Table of maximum zone-centre phonon frequency without LO shift and formation energy for crystals of space group P3m1

We calculated the maximum zone-centre phonon frequency without LO shift and formation energy of 9 crystals of space group P3m1 with MACE-MPA-0 in MACE, and the table summarizes the results.

```
crystal    max. phonon at Γ, no LO shift (cm⁻¹)  formation energy (eV/atom)
ZrHfTiO6                                 631.71                       −3.34
MgZn2SnO4                                534.65                       −1.71
HfNbN                                    532.14                       −1.12
Si7Sn5                                   392.52                        0.14
AlCuRh                                   317.66                       −0.29
Ge7Sn                                    261.95                        0.03
PtRhMo2                                  197.92                        0.02
AlIn5Pd3                                 188.76                       −0.41
CuAg2Bi                                  160.49                        0.24
```

Crystals with a higher maximum zone-centre phonon frequency without LO shift mostly have a lower formation energy, though this is a tendency and not a strict rule. Compare Si7Sn5 with AlIn5Pd3. Although Si7Sn5 has the higher maximum zone-centre phonon frequency without LO shift (392.52 cm⁻¹ versus 188.76 cm⁻¹), its formation energy of 0.14 eV/atom is higher than the −0.41 eV/atom of AlIn5Pd3. CuAg2Bi has the highest formation energy in the table (0.24 eV/atom), and ZrHfTiO6 the lowest (−3.34 eV/atom).